This table covers 15 crystals of space group P-6m2. Their mean nearest-neighbour distance, bulk modulus and shear modulus were calculated with MACE-MPA-0 using MACE.

```
crystal    mean nearest-neighbour distance (Å)  bulk modulus (GPa)  shear modulus (GPa)
Cs3ICl2                                  3.601                  12                  5.0
InAgPb2                                  2.985                  35                  5.8
CaMg4Zr                                  3.010                  40                 18.8
MgIn2SnO6                                2.065                 139                 29.5
Ta3Mn3Sn2                                2.811                 107                 33.9
Mn3Cu3Sn2                                2.666                  73                 37.0
V3Cu3Sn2                                 2.587                 111                 43.8
Ru7Si4                                   2.417                 252                 50.6
YSc2BiO6                                 2.131                 134                 55.9
VMoP2                                    2.395                 161                 57.4
Ti4GaSn                                  2.703                 135                 64.7
Hf4ZnPbC2                                2.464                 129                 75.9
Co2NiCu                                  2.485                 188                 79.4
NbCo6W                                   2.501                 249                111.8
ZrVN2                                    2.152                 215                116.5
```

A higher bulk modulus goes, on the whole, with a higher shear modulus. Compared with Hf4ZnPbC2, Ru7Si4 has a higher bulk modulus, 252 GPa against 129 GPa. Even so, its shear modulus of 50.6 GPa is lower than that of Hf4ZnPbC2, 75.9 GPa. In this set the shear modulus is highest for ZrVN2 (116.5 GPa) and lowest for Cs3ICl2 (5.0 GPa). Ru7Si4 and NbCo6W have nearly the same bulk modulus, 252 GPa and 249 GPa, but clearly different shear moduli, 50.6 GPa and 111.8 GPa. Some of these crystals exist only on paper, and calculations like these do not tell whether all of them can be made.